## Calculated density of states near the Fermi level and outward shift of the neighbours across carbon vacancies

Using PBE in VASP, we calculated the density of states near the Fermi level and outward shift of the neighbours of 17 carbon vacancies, and the results are listed below.

```
crystal	crystal structure	defect	DOS within 0.4 eV of the Fermi level (states/eV per atom)	mean outward shift of neighbours (Å)
HfTaNbC3	I4mm	C vacancy (next to 1 Hf, 1 Nb and 4 Ta), cell of 29 atoms	0.312	0.102
TiTa2C3	P-3m1	C vacancy (next to 6 Ta), cell of 23 atoms	0.333	0.030
TaVC	P3m1	C vacancy, cell of 26 atoms	0.650	0.066
TaNb2C3	Immm	C vacancy (site 1 of 2), cell of 29 atoms	0.370	0.089
Hf2Ta3C5	C2/m	C vacancy (site 1 of 3), cell of 29 atoms	0.274	0.096
TiNb3Al2C2	P3m1	C vacancy (next to 3 Nb and 3 Ti), cell of 31 atoms	0.479	0.042
Hf3CN2	P-3m1	C vacancy, cell of 23 atoms	0.276	0.055
ZrHfC2	R-3m	C vacancy, cell of 27 atoms	0.195	0.087
Si2GeSnC2	P3m1	C vacancy (next to 4 Si), cell of 23 atoms	0.202	-0.251
Ti3Nb3Al2C4	P-3m1	C vacancy (next to 6 Nb), cell of 47 atoms	0.355	0.022
WSiC2	P6_3mc	C vacancy (3-fold site), cell of 31 atoms	0.424	-0.108
Ti2CN	P4/mmm	C vacancy, cell of 31 atoms	0.330	0.091
Ta3NbSi4C8	P3m1	C vacancy (site 1 of 8), cell of 47 atoms	0.280	-0.161
SiC	Imm2	C vacancy (site 3 of 3), cell of 29 atoms	0.130	0.084
TaSiC2	P6_3mc	C vacancy (next to 1 Si and 3 Ta), cell of 31 atoms	0.353	-0.123
Si5Ge2C3	R3m	C vacancy (site 3 of 3), cell of 29 atoms	0.220	-0.257
TiMoC	P3m1	C vacancy, cell of 26 atoms	0.688	0.055
```

Knowing the density of states near the Fermi level of a crystal in this set tells you little about its outward shift of the neighbours. A similar density of states near the Fermi level does not guarantee a similar outward shift of the neighbours. For the C vacancy in Hf3CN2 the values are 0.276 states/eV per atom and 0.055 Å, for the C vacancy in Ta3NbSi4C8 they are 0.280 states/eV per atom and -0.161 Å.